Below: elastic constant C13, Poisson's ratio and elastic constant C12 for 12 crystals of three elements, as calculated with PET-MAD-S 1.6 in UPET.

\begin{tabular}{lrrrr}
\hline
crystal & structure & C13 (GPa) & Poisson's ratio & C12 (GPa) \\
\hline
ScIn5N6 & P31m & 94 & 0.33 & 107.5 \\
Hf2Nb3N5 & R-3m & 184 & 0.30 & 144.3 \\
Zn6Bi3As & R-3m & 42 & 0.44 & 44.3 \\
MgHgS2 & R3m & 39 & 0.37 & 46.5 \\
Li8SnO6 & P6\_3cm & 45 & 0.26 & 57.0 \\
Ta6CN2 & P312 & 194 & 0.29 & 143.7 \\
RbYS2 & R-3m & 24 & 0.23 & 23.5 \\
ZrHfN2 & P4/nmm & 76 & 0.24 & 191.5 \\
Sc5AlN6 & P31m & 89 & 0.30 & 166.5 \\
Si2Ge3Sn & P3m1 & 35 & 0.27 & 42.0 \\
CdPbS2 & R-3m & 50 & 0.33 & 52.6 \\
Hg2TeS & P3m1 & 30 & 0.36 & 35.0 \\
\hline
\end{tabular}

Of the crystals in the table, Zn6Bi3As had the highest Poisson's ratio (0.44) and RbYS2 the lowest Poisson's ratio (0.23). The elastic constant C12 and the Poisson's ratio did not follow each other in any clear way here.